This table collects calculated volume per atom, c-axis phonon-limited hole mobility at 300 K and band gap for 12 crystals that contain aluminium, obtained with r2SCAN in VASP. Mobilities combine HSE06 bands (VASP) with GGA electron–phonon couplings (Quantum ESPRESSO).

\begin{tabular}{lrrr}
\hline
crystal & volume per atom (Å³) & c-axis phonon-limited hole mobility at 300 K (cm²/(V s)) & band gap (eV) \\
\hline
AlB2AsP2 (I-4m2) & 15.1 & 985 & 0.9 \\
AlPSe4 (I-4) & 26.7 & 21 & 1.7 \\
AlAgS2 (P-4m2) & 21.1 & 21 & 2.1 \\
Al2BP3 (I-4m2) & 17.4 & 296 & 1.2 \\
Al2GaSbAs2 (I-4m2) & 25.0 & 366 & 1.3 \\
ScAl3N4 (P3m1) & 11.4 & 45 & 3.4 \\
AlGa2InAs4 (P-4m2) & 24.1 & 270 & 0.9 \\
AlAgSe2 (P-4m2) & 24.5 & 45 & 1.3 \\
AlSiP (P3m1) & 20.5 & 23 & 1.3 \\
GaAl3N4 (P3m1) & 10.7 & 0 & 3.9 \\
AlAgTe2 (P-4m2) & 30.7 & 200 & 1.1 \\
Al2CS (P-4m2) & 15.2 & 277 & 0.8 \\
\hline
\end{tabular}

The c-axis phonon-limited hole mobility at 300 K ranges from 0 cm²/(V s) for GaAl3N4 to 985 cm²/(V s) for AlB2AsP2. As a tendency, band gap and c-axis phonon-limited hole mobility at 300 K move in opposite directions across these crystals. Against this tendency, Al2GaSbAs2 combines a larger band gap than AlGa2InAs4 (1.3 eV against 0.9 eV) with a c-axis phonon-limited hole mobility at 300 K that is higher (366 cm²/(V s) against 270 cm²/(V s)). Likewise, ScAl3N4 has a larger band gap than AlPSe4, with 3.4 eV against 1.7 eV, and yet the c-axis phonon-limited hole mobility at 300 K of ScAl3N4, at 45 cm²/(V s), is higher than the value of 21 cm²/(V s) for AlPSe4. Down one group, with everything else unchanged, the c-axis phonon-limited hole mobility at 300 K rises throughout: AlAgS2 21 cm²/(V s), AlAgSe2 45 cm²/(V s), AlAgTe2 200 cm²/(V s). A mean c-axis phonon-limited hole mobility at 300 K of 540 cm²/(V s) holds for the 3 crystals that contain arsenic, and a mean of 103 cm²/(V s) for all others.